This table contains 6 point defects in crystals that contain oxygen with their change in volume per atom, maximum gap near the Fermi level and distance to the site's neighbours, calculated with PBE+D3 in CP2K.

```
crystal    crystal structure                      defect  change in volume (%)  max. gap near the Fermi level (eV)  mean distance to neighbours (Å)
InGaZnO4                 R3m                       25% F                  10.7                                 0.7                           2.2322
Li2ZnSnO4               C2/m                      25% Mg                   5.0                                 1.3                           2.1578
SrGePbO4          P2_12_12_1   F-doped, cell of 28 atoms                   1.4                                 1.3                           2.2729
CeO2                fluorite                      25% La                   3.9                                 1.8                           2.4567
AlGa3O6                   R3                    16.7% Sn                   6.2                                 2.0                           2.2186
CaSeO4                I4_1/a  Cd-doped, cell of 24 atoms                  -0.8                                 2.3                           2.4819
```

Among the crystals listed, distance to the site's neighbours is largest for Cd-doped CaSeO4 and smallest for Li2ZnSnO4 with 25% Mg, with 2.4819 Å and 2.1578 Å respectively. In most cases, the larger the distance to the site's neighbours, the smaller the change in volume per atom. The tendency does not hold for InGaZnO4 with 25% F compared with Li2ZnSnO4 with 25% Mg. Although InGaZnO4 with 25% F has the larger distance to the site's neighbours (2.2322 Å, against 2.1578 Å for Li2ZnSnO4 with 25% Mg), its change in volume per atom of 10.7 % is larger than the 5.0 % of Li2ZnSnO4 with 25% Mg.